## Point defects in crystals that contain silicon: maximum atomic spin moment, substitution energy and maximum gap near the Fermi level

We report the maximum atomic spin moment, substitution energy and maximum gap near the Fermi level of 8 point defects in crystals that contain silicon. The values were obtained from r2SCAN calculations in VASP 6.6.1.

```
crystal	crystal structure	defect	max. spin moment of an atom (μB)	substitution energy (eV)	max. gap near the Fermi level (eV)
Si2SnN4	P2_1/m	B-doped, cell of 28 atoms	0.26	3.40	2.3
SiO2	C2/c	Al-doped, cell of 24 atoms	0.19	2.55	6.1
CdSiP2	I-42d	Bi-doped, cell of 40 atoms	0.20	2.53	0.5
SiC	P6_3mc	Cr-doped, cell of 48 atoms	2.07	2.51	1.4
TiSiC2	Cm	As-doped, cell of 40 atoms	0.16	2.51	0.5
ZnAg2SiS4	Pc	Cu-doped, cell of 32 atoms	0.28	1.65	2.0
MgSiN2	Pna2_1	V-doped, cell of 32 atoms	0.96	1.62	2.1
SiGe3O8	R-3	Ga-doped, cell of 24 atoms	0.09	0.67	2.5
```

The substitution energy is highest for B-doped Si2SnN4 and lowest for Ga-doped SiGe3O8. No consistent trend connects the substitution energy with the maximum atomic spin moment in this table.